**Computed change in volume per atom, gap between filled and empty levels, substitution energy and distance to the site's neighbours, point defects in crystals that contain silicon**

The table gives change in volume per atom, gap between filled and empty levels, substitution energy and distance to the site's neighbours for 8 point defects in crystals that contain silicon, calculated with LDA in the unnamed plane-wave code.

```json
[
  {"crystal": "SiGe9", "crystal structure": "R3m", "defect": "In-doped, cell of 40 atoms", "change in volume (%)": 1.11, "gap between filled and empty levels (eV)": 0.000, "substitution energy (eV)": 0.8, "mean distance to neighbours (Å)": 2.5286},
  {"crystal": "Si7Ge3", "crystal structure": "Cm", "defect": "P-doped, cell of 30 atoms", "change in volume (%)": -0.83, "gap between filled and empty levels (eV)": 0.000, "substitution energy (eV)": 0.2, "mean distance to neighbours (Å)": 2.3261},
  {"crystal": "MgSiO3", "crystal structure": "R-3", "defect": "Sn-doped, cell of 70 atoms", "change in volume (%)": 2.56, "gap between filled and empty levels (eV)": 3.432, "substitution energy (eV)": 6.6, "mean distance to neighbours (Å)": 2.3132},
  {"crystal": "ZrSiGe2O8", "crystal structure": "C2/m", "defect": "Bi-doped, cell of 48 atoms", "change in volume (%)": 1.16, "gap between filled and empty levels (eV)": 0.037, "substitution energy (eV)": 8.5, "mean distance to neighbours (Å)": 2.1489},
  {"crystal": "Si3SnC4", "crystal structure": "P-43m", "defect": "Al-doped, cell of 64 atoms", "change in volume (%)": -0.87, "gap between filled and empty levels (eV)": 0.000, "substitution energy (eV)": -0.9, "mean distance to neighbours (Å)": 1.9786},
  {"crystal": "SiC", "crystal structure": "P6_3mc", "defect": "Fe-doped, cell of 32 atoms", "change in volume (%)": -0.01, "gap between filled and empty levels (eV)": 0.171, "substitution energy (eV)": 3.5, "mean distance to neighbours (Å)": 1.8722},
  {"crystal": "Si3Ge3N8", "crystal structure": "Imm2", "defect": "Al-doped, cell of 28 atoms", "change in volume (%)": 0.22, "gap between filled and empty levels (eV)": 0.000, "substitution energy (eV)": -0.7, "mean distance to neighbours (Å)": 1.8613},
  {"crystal": "SiO2", "crystal structure": "P4_2/mnm", "defect": "N-doped, cell of 24 atoms", "change in volume (%)": 0.87, "gap between filled and empty levels (eV)": 0.309, "substitution energy (eV)": 4.9, "mean distance to neighbours (Å)": 1.7862}
]
```

As a rule, though with exceptions, a crystal with a larger gap between filled and empty levels here also has a higher substitution energy. N-doped SiO2 and Bi-doped ZrSiGe2O8 are an exception. The gap between filled and empty levels of N-doped SiO2, 0.309 eV, exceeds that of Bi-doped ZrSiGe2O8, 0.037 eV, yet the substitution energy of N-doped SiO2 is lower: 4.9 eV against 8.5 eV. The 3 crystals that contain oxygen have a mean gap between filled and empty levels of 1.259 eV. The others average 0.034 eV. All defects are taken as neutral, with energies referred to the pure elements as the source and sink of atoms.